9 crystals of space group R3c, each with its longitudinal speed of sound and elastic constant C13. The numbers come from my PET-OMAD-S calculations in UPET.

```
crystal  longitudinal speed of sound (km/s)  C13 (GPa)
InBiS3                                 3.79       43.4
Na3SbS3                                3.96       15.6
AlInO3                                 6.98       94.2
NaNbO3                                 6.31       64.0
ScAlO3                                 8.82      100.5
AlGaS3                                 6.43       56.9
In3SbS3                                3.64       33.3
AlGaO3                                 8.57      120.9
AlBiO3                                 5.26       49.4
```

Where the longitudinal speed of sound is higher, the elastic constant C13 is mostly higher as well. One exception: Na3SbS3 has a higher longitudinal speed of sound than InBiS3, 3.96 km/s against 3.79 km/s, but its elastic constant C13 is lower, 15.6 GPa against 43.4 GPa. The elastic constant C13 is highest for AlGaO3, with 120.9 GPa, and lowest for Na3SbS3, with 15.6 GPa. Mean elastic constant C13: 37.3 GPa for the 4 crystals that contain sulfur, 85.8 GPa for the rest.